### Minimum optical phonon frequency, maximum zone-centre phonon frequency without LO shift and formation energy across crystals of space group Cm

What the table holds is the minimum optical phonon frequency, maximum zone-centre phonon frequency without LO shift and formation energy of 7 crystals of space group Cm, and every value comes from a PBEsol calculation run in the unnamed code.

```json
[
  {"crystal": "ZrSiGeN4", "min. optical phonon at Γ (cm⁻¹)": -47.6, "max. phonon at Γ, no LO shift (cm⁻¹)": 953, "formation energy (eV/atom)": -0.70},
  {"crystal": "LaScTa2O8", "min. optical phonon at Γ (cm⁻¹)": 64.7, "max. phonon at Γ, no LO shift (cm⁻¹)": 893, "formation energy (eV/atom)": -3.20},
  {"crystal": "NbIn2SbO8", "min. optical phonon at Γ (cm⁻¹)": 52.7, "max. phonon at Γ, no LO shift (cm⁻¹)": 885, "formation energy (eV/atom)": -1.84},
  {"crystal": "Y2ScGaN4", "min. optical phonon at Γ (cm⁻¹)": 65.7, "max. phonon at Γ, no LO shift (cm⁻¹)": 602, "formation energy (eV/atom)": -1.37},
  {"crystal": "In6SbAsP4", "min. optical phonon at Γ (cm⁻¹)": 44.2, "max. phonon at Γ, no LO shift (cm⁻¹)": 323, "formation energy (eV/atom)": -0.17},
  {"crystal": "TaNbBi2", "min. optical phonon at Γ (cm⁻¹)": 56.9, "max. phonon at Γ, no LO shift (cm⁻¹)": 216, "formation energy (eV/atom)": 0.38},
  {"crystal": "ZnCdHg4Te6", "min. optical phonon at Γ (cm⁻¹)": 22.4, "max. phonon at Γ, no LO shift (cm⁻¹)": 167, "formation energy (eV/atom)": -0.22}
]
```

Most of the time, the crystal with the higher maximum zone-centre phonon frequency without LO shift is the one with the lower formation energy. One exception is ZrSiGeN4 against NbIn2SbO8: ZrSiGeN4 has the higher maximum zone-centre phonon frequency without LO shift (953 cm⁻¹ against 885 cm⁻¹), yet its formation energy is higher, −0.70 eV/atom against −1.84 eV/atom. Here's how to read the minus signs in the frequency column: each one marks an imaginary phonon frequency. Where those show up, the structure isn't stable in the form we computed. Calculations like these do not tell us whether every one of these crystals can actually be made, and some exist only on paper.